Here are 17 films with (100) faces. The columns show band gap, ionisation energy and electron affinity. These are calculated values. The method is PBE0@PBE, and the program is GPAW. Before these calculations, the structures were relaxed. The method for that step was r2SCAN.

```
crystal         crystal structure    film  band gap (eV)  ionisation energy (eV)  electron affinity (eV)
GaB2As3(100)                 Imm2   7.2 Å           1.88                    5.78                   3.904
InI(100)                     Cmcm   9.5 Å           2.95                    5.91                   2.956
Al2GaInN4(100)                I-4   9.0 Å           2.20                    5.95                   3.753
K2HBrO(100)                P2_1/m   6.3 Å           5.54                    6.20                   0.652
Al2BAsP2(100)                Imm2   9.2 Å           2.34                    6.31                   3.974
BPS4(100)                     I-4   7.9 Å           3.68                    6.50                   2.821
Cd2TeSe(100)               Pmn2_1   4.4 Å           3.65                    6.63                   2.982
Zn5SeS4(100)                 Imm2   5.7 Å           4.10                    7.12                   3.022
BaClF(100)                 P4/nmm  10.9 Å           6.78                    7.43                   0.648
InHO2(100)                 Pmn2_1  10.0 Å           4.00                    8.16                   4.154
HfNbNO3(100)                 P2_1   9.9 Å           4.80                    8.25                   3.450
SiO2(100)                  C222_1  13.0 Å           4.75                    8.58                   3.831
CaSO4(100)                   Cmcm  10.5 Å           8.24                    9.13                   0.887
SnSiO4(100)               P-42_1m   4.5 Å           5.30                    9.68                   4.378
SiGeO4(100)                  Cmmm  15.3 Å           5.65                    9.74                   4.097
MgSb2O6(100)             P4_2/mnm   9.5 Å           4.23                    9.94                   5.715
GeO2(100)                  rutile   4.4 Å           5.20                   10.38                   5.179
```

The ionisation energy tends to follow the band gap. Crystals whose band gap is larger mostly have an ionisation energy that is higher. BaClF(100) and MgSb2O6(100) break this trend. BaClF(100) has the larger band gap of the two, 6.78 eV against 4.23 eV. Yet its ionisation energy is lower: 7.43 eV against 9.94 eV. K2HBrO(100) and InHO2(100) likewise go against the tendency. The band gap of K2HBrO(100) is 5.54 eV, and that of InHO2(100) is 4.00 eV. The larger band gap belongs to K2HBrO(100). Even so, K2HBrO(100) has the lower ionisation energy. Its value is 6.20 eV, compared with 8.16 eV for InHO2(100). A similar band gap does not mean a similar ionisation energy. K2HBrO(100) has 5.54 eV and SiGeO4(100) has 5.65 eV. Yet their ionisation energy values are 6.20 eV and 9.74 eV. Averages help here. The 3 crystals that contain boron reach a mean band gap of 2.63 eV. The rest give a mean of 4.81 eV. CaSO4(100) has the largest band gap in the table, at 8.24 eV. GaB2As3(100) has the smallest, at 1.88 eV.